A table of crystals that contain tungsten and their mean nearest-neighbour distance and density of states near the Fermi level

Below you will find 9 crystals that contain tungsten, each with its mean nearest-neighbour distance and density of states near the Fermi level. These numbers were calculated, not measured: the method is r2SCAN+rVV10, and the program is VASP.

| crystal | mean nearest-neighbour distance (Å) | DOS within 0.2 eV of the Fermi level (states/eV per atom) |
|---|---|---|
| PtWSe4 (P2/m) | 2.530 | 0.5 |
| Rh7W (Fm-3m) | 2.694 | 0.9 |
| PtWS4 (P2/m) | 2.401 | 0.4 |
| NbW3 (P2/m) | 2.746 | 0.3 |
| AgWP2Se6 (C2) | 2.298 | 0.5 |
| WMo2 (CdI2 type) | 2.727 | 0.5 |
| PtWTe4 (P2/m) | 2.706 | 0.5 |
| V2W (I4/mmm) | 2.624 | 1.1 |
| Ru3W (Cu3Au type) | 2.709 | 0.8 |

Of all the crystals in the table, V2W has the highest density of states near the Fermi level, 1.1 states/eV per atom, and NbW3 has the lowest, 0.3 states/eV per atom. In this table, the mean nearest-neighbour distance and the density of states near the Fermi level are not related in any clear way. A similar mean nearest-neighbour distance does not mean a similar density of states near the Fermi level: Rh7W and PtWTe4 have 2.694 Å and 2.706 Å, but 0.9 states/eV per atom and 0.5 states/eV per atom.